This table gives calculated values, not measured ones: the mean nearest-neighbour distance and formation energy of 10 crystals that contain caesium, obtained with PET-OMat-S in UPET 0.3.1.

```
crystal                     mean nearest-neighbour distance (Å)  formation energy (eV/atom)
CsPbCl3 (cubic perovskite)                                3.105                     -1.6986
CsLaAs (Imm2)                                             3.149                     -0.3708
Cs2SnPbI5Cl (Pmmm)                                        3.335                     -1.1684
Cs3As (Fm-3m)                                             3.902                     -0.2145
CsSrBr3 (Pnma)                                            3.185                     -2.1686
Cs2Sn2I3Br3 (Pmmm)                                        3.259                     -1.2136
CsCuI3 (P6_3/mmc)                                         3.067                     -0.7657
CsCu4S3 (P4/mmm)                                          2.486                     -0.4166
CsLuScAsC (P4_2mc)                                        2.634                     -0.4161
CsRbCd2Br6 (Fm-3m)                                        3.034                     -1.3554
```

The highest formation energy belongs to Cs3As (-0.2145 eV/atom), the lowest to CsSrBr3 (-2.1686 eV/atom). In this table, the mean nearest-neighbour distance and the formation energy show no clear relation. The mean nearest-neighbour distance hardly separates CsPbCl3 (3.105 Å) from CsLaAs (3.149 Å), while the formation energy does: -1.6986 eV/atom against -0.3708 eV/atom. The 3 crystals that contain arsenic have a mean formation energy of -0.3338 eV/atom, the others a mean of -1.2553 eV/atom. Some of the crystals here exist only on paper, and calculations like these do not tell which of them can be made.